# Density and mean nearest-neighbour distance computed for crystals of four elements

For 11 crystals of four elements, density and mean nearest-neighbour distance were computed at the MACE-MPA-0 level with MACE, as listed below. Mean atomic mass needs no calculation. The formula fixes it.

<table>
<tr><th>crystal</th><th>mean atomic mass (u)</th><th>density (g/cm³)</th><th>mean nearest-neighbour distance (Å)</th></tr>
<tr><td>Cs2InAuI6 (Pmn2_1)</td><td>133.90</td><td>4.8</td><td>3.0565</td></tr>
<tr><td>Ge7SnSe4S4 (Cmmm)</td><td>66.95</td><td>5.0</td><td>2.7416</td></tr>
<tr><td>CaCoNiSb2 (I-4m2)</td><td>80.24</td><td>6.6</td><td>2.6673</td></tr>
<tr><td>TaTl3Se2S2 (Fmm2)</td><td>127.02</td><td>6.9</td><td>2.6174</td></tr>
<tr><td>TaCo3Ir3Mo (Amm2)</td><td>128.79</td><td>15.8</td><td>2.5900</td></tr>
<tr><td>BaZrNi8Sn2 (Cmmm)</td><td>77.96</td><td>8.2</td><td>2.5506</td></tr>
<tr><td>Zr4HfTi3Si8 (Pm)</td><td>56.98</td><td>5.7</td><td>2.5369</td></tr>
<tr><td>YZnAsO (P4/nmm)</td><td>61.30</td><td>5.9</td><td>2.4080</td></tr>
<tr><td>YScIn2N4 (I-4m2)</td><td>52.44</td><td>6.6</td><td>2.2891</td></tr>
<tr><td>SrSc2ZrO6 (P2_1/c)</td><td>36.48</td><td>4.0</td><td>2.0353</td></tr>
<tr><td>ReW2MoO12 (P4mm)</td><td>52.61</td><td>6.1</td><td>1.8611</td></tr>
</table>

Where the mean nearest-neighbour distance is larger, the mean atomic mass is usually higher too. Ge7SnSe4S4 and TaCo3Ir3Mo go against this: Ge7SnSe4S4 has the larger mean nearest-neighbour distance (2.7416 Å against 2.5900 Å), yet its mean atomic mass is lower, 66.95 u against 128.79 u. The mean nearest-neighbour distance is largest for Cs2InAuI6 at 3.0565 Å and smallest for ReW2MoO12 at 1.8611 Å. Similar mean nearest-neighbour distance does not mean similar mean atomic mass: TaCo3Ir3Mo and BaZrNi8Sn2 have 2.5900 Å and 2.5506 Å, yet 128.79 u and 77.96 u.